### A look at volume per atom, shear modulus, bulk modulus and formation energy in crystals that contain gallium

Here are 11 crystals that contain gallium, each with its volume per atom, shear modulus, bulk modulus and formation energy. The numbers come from calculations with SevenNet-0, run in SevenNet.

```
crystal      structure  volume per atom (Å³)  shear modulus (GPa)  bulk modulus (GPa)  formation energy (eV/atom)
Al3GaSb2As2         Pm                26.537                21.21               52.52                      -0.302
AlGa3Cd2S8          C2                23.590                19.09               34.81                      -0.765
AlGa2As2P           Pm                22.660                30.79               68.10                      -0.434
ScGaAu2S4        P-3m1                22.456                18.75               54.29                      -0.826
GaCdCuS3            Cc                21.291                21.66               61.73                      -0.579
AlGaW2S8            Cm                20.068                30.18               68.68                      -0.585
Ga2Cu2Se3S      I4/mmm                18.228                37.66               80.57                      -0.214
Sr2GaAuO4       P4/mmm                15.088                46.43              100.46                      -1.732
V3Ga3N8            P-6                13.536                22.66              116.83                      -0.457
GaBiO3             R32                13.253                43.27              150.36                      -1.415
AlGaCu2O4           Pc                11.896                29.24               98.69                      -1.550
```

The bulk modulus and the volume per atom mostly pull in opposite directions. A higher bulk modulus usually comes with a smaller volume per atom. V3Ga3N8 and AlGaCu2O4 go against this tendency. V3Ga3N8 has the higher bulk modulus, 116.83 GPa against 98.69 GPa. Yet its volume per atom is larger, 13.536 Å³ against 11.896 Å³.

The bulk modulus spans a range from 34.81 GPa for AlGa3Cd2S8 to 150.36 GPa for GaBiO3. Split the table in two. The 3 crystals that contain oxygen average 116.50 GPa in bulk modulus, and the remaining ones average 67.19 GPa.

Whether all of these crystals can be made is a question these calculations leave open. Some exist only on paper.